Here you will find calculated values of the distance to the site's neighbours and substitution energy for 20 point defects in crystals that contain selenium. The calculations were done with r2SCAN+D3(BJ) in the unnamed plane-wave code.

```
crystal,crystal structure,defect,mean distance to neighbours (Å),substitution energy (eV)
MoSeS,P-6m2,"Nb-doped, cell of 24 atoms",2.451,-0.956
InHgAsSe,R3m,"Cd-doped, cell of 28 atoms",2.616,1.064
GaIn3Se3S,P3m1,"Si-doped, cell of 32 atoms",2.439,1.926
TaSe2,P-6m2,"Nb-doped, cell of 36 atoms",2.599,-0.180
Bi4Se3,R-3m,"Cl-doped, cell of 28 atoms",2.940,-0.089
Bi2Se3,R-3m,"Sb-doped, cell of 35 atoms",2.998,1.526
Pt5Te2Se8,C2/m,"Sb-doped, cell of 30 atoms",2.642,-0.008
Ga2AgAsSe2,I-4m2,"Zn-doped, cell of 30 atoms",2.436,0.489
Sb2Te2Se,R-3m,"Bi-doped, cell of 35 atoms",3.044,-0.365
TiPt3Se7S,Pm,"Te-doped, cell of 24 atoms",2.613,0.265
Ga3Se2S,P3m1,"Te-doped, cell of 36 atoms",2.606,0.754
HfSnSe2S2,P3m1,"F-doped, cell of 24 atoms",2.338,-1.323
Mo3TeSeS4,Cm,"P-doped, cell of 45 atoms",2.405,1.701
TiSnSe2S2,P3m1,"Sb-doped, cell of 24 atoms",2.638,3.459
ZrHfTe2Se2,P3m1,"I-doped, cell of 24 atoms",2.973,0.634
Zr2Hf3Se7S3,P3m1,"Cl-doped, cell of 45 atoms",2.718,0.165
Mo4TeSe4S3,Pm,"As-doped, cell of 24 atoms",2.523,1.474
HfSn2SeS5,P3m1,"P-doped, cell of 36 atoms",2.615,1.979
NbSe2,P6_3/mmc,"As-doped, cell of 24 atoms",2.558,1.655
Bi3Se4,R-3m,"Br-doped, cell of 28 atoms",3.180,0.336
```

Comparing the distance to the site's neighbours with the substitution energy across the table, no clear pattern appears. Averaged over the 3 crystals that contain bismuth, the distance to the site's neighbours is 3.039 Å. For the remaining crystals the mean is 2.601 Å. The energies listed are for neutral defects. Atoms added or removed are exchanged with the pure elements.